This table lists the defect formation energy and density of states near the Fermi level of 10 point defects in crystals that contain tin. The values were calculated with PBE in Quantum ESPRESSO.

| crystal | crystal structure | defect | defect formation energy (eV) | DOS within 0.4 eV of the Fermi level (states/eV per atom) |
|---|---|---|---|---|
| Si2Ge5Sn | R3m | Si-on-Ge antisite (site 4 of 5), cell of 32 atoms | 0.07 | 0.079 |
| Ca2SnPCl3 | P4/mmm | Cu interstitial, cell of 29 atoms | 2.98 | 0.166 |
| Si5Ge2SnC4 | Cm | Si-on-C antisite (site 2 of 4), cell of 24 atoms | 0.95 | 0.175 |
| SiGe4Sn3 | P3m1 | Sn interstitial, cell of 33 atoms | 0.97 | 0.245 |
| CdSnTe2 | Cmmm | Sn-on-Te antisite (site 4 of 4), cell of 24 atoms | 1.13 | 0.309 |
| TiSnSeS3 | Ima2 | Sn-on-Se antisite, cell of 24 atoms | 0.25 | 0.319 |
| TaSiSnC | Pmm2 | Si-on-C antisite, cell of 32 atoms | -3.98 | 0.362 |
| ZnSnBi2 | R3m | Bi vacancy (next to 3 Sn and 1 Zn), cell of 27 atoms | 1.47 | 0.388 |
| GaPt6Sn | P4/mmm | Pt vacancy (next to 8 Pt and 4 Sn), cell of 31 atoms | 0.83 | 0.485 |
| LiScSn | half-Heusler | Sc-on-Sn antisite, cell of 24 atoms | 4.03 | 0.587 |

I could not find a clear trend between the defect formation energy and the density of states near the Fermi level in this table. I split the table into two groups. The 4 crystals that contain silicon have a mean defect formation energy of -0.50 eV. For the rest, the mean is 1.78 eV. The table spans values of the defect formation energy from -3.98 eV to 4.03 eV. The top value is found for the Sc-on-Sn antisite in LiScSn. The bottom value is found for the Si-on-C antisite in TaSiSnC. We consider only neutral defects. Each energy assumes that atoms are exchanged with the pure elements.